# Volume per atom, density and formation energy in crystals of three elements

The table below lists 9 crystals of three elements. For each crystal it gives the volume per atom, density and formation energy. All values were calculated with PBEsol in VASP.

| crystal | structure | volume per atom (Å³) | density (g/cm³) | formation energy (eV/atom) |
|---|---|---|---|---|
| MgTiS3 | R-3 | 18.69 | 3.0 | −1.331 |
| Zn2CdS3 | Cmc2_1 | 20.92 | 4.5 | −0.746 |
| Ti3TaAl8 | Imm2 | 15.62 | 4.8 | −0.389 |
| YScN2 | R-3m | 12.72 | 5.3 | −1.939 |
| SrCu2Si2 | I4/mmm | 16.88 | 5.3 | −0.400 |
| Y2AlNi2 | Immm | 18.16 | 5.9 | −0.544 |
| Nb7CrN8 | P-3m1 | 10.30 | 8.2 | −1.134 |
| RuPbO4 | Cmmm | 12.46 | 8.3 | −0.945 |
| NbWSi | P-62m | 15.18 | 11.1 | −0.493 |

A pattern appears when we sort by volume per atom. As the volume per atom becomes larger, the density mostly becomes lower. Some crystals may break the pattern. Here is one exception. The volume per atom of Y2AlNi2 is 18.16 Å³, and that of Ti3TaAl8 is 15.62 Å³. So Y2AlNi2 has the larger volume per atom. But the density of Y2AlNi2 is higher: 5.9 g/cm³, compared with 4.8 g/cm³ for Ti3TaAl8. The atoms of Y2AlNi2 have a mean mass of 64.44 u. For Ti3TaAl8, the mean mass is 45.03 u. This difference makes Y2AlNi2 the denser crystal. It does so even though Y2AlNi2 has the larger volume per atom. Density is simply mean atomic mass divided by volume per atom.